This table gives calculated values of the effective electron mass and effective hole mass for 7 crystals of four elements. The calculations were carried out with HLE16 in VASP 6.6.1. All structures had first been relaxed using HSE06, and these calculations start from the relaxed geometries.

| crystal | electron mass (mₑ) | hole mass (mₑ) |
|---|---|---|
| Cd2Cu3AgI8 (C2) | 0.611 | 1.2 |
| Cd2CuAg3I8 (C2) | 0.596 | 1.4 |
| B8SbAsP6 (Amm2) | 0.346 | 0.3 |
| BaSr3Sb2O (I4mm) | 0.342 | 0.4 |
| AlGa2As2P (Imm2) | 0.109 | 0.2 |
| GaBAsP (Pmm2) | 0.298 | 0.3 |
| CdCuAgI4 (I-4) | 0.609 | 1.2 |

As a rule, though not without exceptions, the crystals whose effective hole mass is larger are also those whose effective electron mass is larger. A case that does not fit is that of Cd2CuAg3I8 and Cd2Cu3AgI8. The effective hole mass is 1.4 mₑ for Cd2CuAg3I8 and 1.2 mₑ for Cd2Cu3AgI8, and the effective electron mass is 0.596 mₑ and 0.611 mₑ, so the crystal with the larger effective hole mass here has the smaller effective electron mass.